Here are 15 crystals of two elements. Their volume per atom and density were calculated with PBE in the unnamed code. The mean atomic mass column is taken from the formula, not calculated.

| crystal | structure | mean atomic mass (u) | volume per atom (Å³) | density (g/cm³) |
|---|---|---|---|---|
| Al2Cu3 | P-3m1 | 49 | 13.71 | 5.92 |
| Ge3P4 | Pm-3m | 49 | 18.37 | 4.42 |
| Zn2H3 | R-3m | 27 | 10.27 | 4.33 |
| Be4Se3 | P-4m2 | 39 | 16.55 | 3.91 |
| BeH | NiAs type | 5 | 5.63 | 1.48 |
| GaAs | Pmm2 | 72 | 20.21 | 5.94 |
| LaS | rock salt | 85 | 25.47 | 5.57 |
| Ru2Se | rutile | 94 | 17.82 | 8.73 |
| SiC2 | Immm | 17 | 12.34 | 2.34 |
| PtSe2 | I4/mcm | 118 | 19.54 | 10.00 |
| RePb2 | I4/mmm | 200 | 25.02 | 13.29 |
| SnCl | wurtzite | 77 | 27.06 | 4.73 |
| InF | wurtzite | 67 | 25.61 | 4.34 |
| NaTa | P4/mmm | 102 | 21.60 | 7.84 |
| Cd4Te | Pm-3m | 115 | 39.39 | 4.87 |

A higher mean atomic mass usually goes with a larger volume per atom. PtSe2 breaks the pattern relative to SnCl, with a higher mean atomic mass (118 u vs 77 u) but a smaller volume per atom (19.54 Å³ vs 27.06 Å³). Ru2Se is likewise an exception. Compared with InF, it has the higher mean atomic mass (94 u against 67 u), while its volume per atom (17.82 Å³) is smaller than that of InF (25.61 Å³). At 39.39 Å³, the volume per atom of Cd4Te is the largest here. The volume per atom of BeH, 5.63 Å³, is the smallest.